I calculated the effective electron mass, effective hole mass and mean nearest-neighbour distance for 6 sheets that contain sulfur with LDA, using GPAW 26.7.0, and list the results below.

```
crystal,form,electron mass (mₑ),hole mass (mₑ),mean nearest-neighbour distance (Å)
Ga2SeS,2 layers,0.4,2.83,2.38
GaS,3 layers,0.5,5.09,2.32
Cd2SeS,single layer,0.5,0.24,2.63
Ga4TeSe2S,single layer,0.2,0.22,2.42
In4TeSe2S,single layer,0.2,0.25,2.59
GaIn3Se3S,single layer,0.2,0.27,2.50
```

As a rule, a larger effective hole mass goes with a smaller mean nearest-neighbour distance here, with some exceptions. The tendency does not hold for In4TeSe2S and Ga4TeSe2S. Although In4TeSe2S has the larger effective hole mass, 0.25 mₑ compared with 0.22 mₑ, its mean nearest-neighbour distance of 2.59 Å is larger than the 2.42 Å of Ga4TeSe2S. The mean nearest-neighbour distance is largest for Cd2SeS and smallest for GaS.